### Table of defect formation energy, maximum gap near the Fermi level and maximum atomic spin moment for point defects in crystals that contain nitrogen

For 7 point defects in crystals that contain nitrogen, the defect formation energy, maximum gap near the Fermi level and maximum atomic spin moment were calculated with PBEsol in Quantum ESPRESSO and collected in the table below.

| crystal | crystal structure | defect | defect formation energy (eV) | max. gap near the Fermi level (eV) | max. spin moment of an atom (μB) |
|---|---|---|---|---|---|
| YAl4GaN6 | Cm | N vacancy (site 1 of 6), cell of 35 atoms | 2.98 | 0.989 | 0.052 |
| Na2LiN3O6 | Imm2 | Na vacancy, cell of 23 atoms | 3.62 | 1.538 | 0.140 |
| BN | Cmc2_1 | N vacancy, +1% biaxial strain in the (11-20) plane, cell of 31 atoms | 8.08 | 3.397 | 0.185 |
| Li2SnN2 | P-3m1 | N interstitial, cell of 31 atoms | 2.73 | 0.550 | 0.211 |
| Ge3N4 | P31c | N interstitial, cell of 29 atoms | 3.93 | 0.677 | 0.212 |
| Sc3AlIn3N7 | Cm | Sc vacancy (site 2 of 3), cell of 27 atoms | 9.05 | 1.699 | 0.328 |
| Si2GeN4 | P2_1/m | Si vacancy (site 2 of 2), cell of 27 atoms | 11.86 | 2.793 | 0.617 |

Of all entries, the N vacancy in BN had the largest maximum gap near the Fermi level, at 3.397 eV, and the N interstitial in Li2SnN2 the smallest, at 0.550 eV. In most pairs of crystals, the one with the larger maximum gap near the Fermi level also had the higher defect formation energy. Not every pair followed it. The N vacancy in YAl4GaN6 had a larger maximum gap near the Fermi level than the N interstitial in Ge3N4 (0.989 eV against 0.677 eV), but a defect formation energy of 2.98 eV, which was lower than the 3.93 eV of the N interstitial in Ge3N4. Only neutral defects were considered, and each energy assumes that atoms were exchanged with the pure elements.